## Computed transverse speed of sound and density of crystals of space group Cm

This table holds 11 crystals of space group Cm. Its columns give the transverse speed of sound and density. All values came from PET-MAD-S 1.6 calculations in UPET.

```
crystal       transverse speed of sound (km/s)  density (g/cm³)
Ta3NbAs2P2                                3.13             10.6
WMoSiGe3                                  3.83             10.0
HfWN                                      2.76             15.5
Ir3Te2Se4                                 2.23             10.0
AlGa3PN3                                  4.14              4.9
GaIn2AsP2                                 2.66              4.9
Nb3W3C5                                   3.43             11.7
Cu2HgSiSeS3                               2.20              5.5
Al2Ga2InAs5                               2.79              4.7
Sn8Pb2Te5Se5                              1.69              6.5
Al5SbAs3P3                                3.35              3.5
```

No clear pattern connected density with transverse speed of sound among these crystals. Among the crystals that contain selenium, 3 in all, the transverse speed of sound averaged 2.04 km/s. The remaining crystals averaged 3.26 km/s.